**A computational survey of density and lattice parameter a in crystals with the cubic perovskite structure**

The table lists the density and lattice parameter a of 9 crystals with the cubic perovskite structure, calculated at the LDA level with SIESTA.

| crystal | density (g/cm³) | a (Å) |
|---|---|---|
| SrGeSe3 | 5.2 | 5.029 |
| SrGeS3 | 4.0 | 4.754 |
| RbAgF3 | 5.3 | 4.271 |
| SrSbO3 | 5.9 | 4.161 |
| SrNbO3 | 6.0 | 3.993 |
| KNbO3 | 4.8 | 3.962 |
| BaRuO3 | 7.7 | 3.950 |
| AgNbO3 | 6.8 | 3.929 |
| SrGeO3 | 6.3 | 3.794 |

The density ranges from 4.0 g/cm³ for SrGeS3 to 7.7 g/cm³ for BaRuO3. With some exceptions, the crystals with a larger lattice parameter a show a lower density. A counterexample is given by RbAgF3 and KNbO3. With a lattice parameter a of 4.271 Å, RbAgF3 exceeds KNbO3 (3.962 Å) in this respect, but its density, 5.3 g/cm³, is higher than the 4.8 g/cm³ found for KNbO3. Averaged over the 6 crystals that contain oxygen, the density is 6.2 g/cm³. The other crystals average 4.8 g/cm³.

A slight underestimation of volume is typical of LDA, which leads to densities marginally above measured values.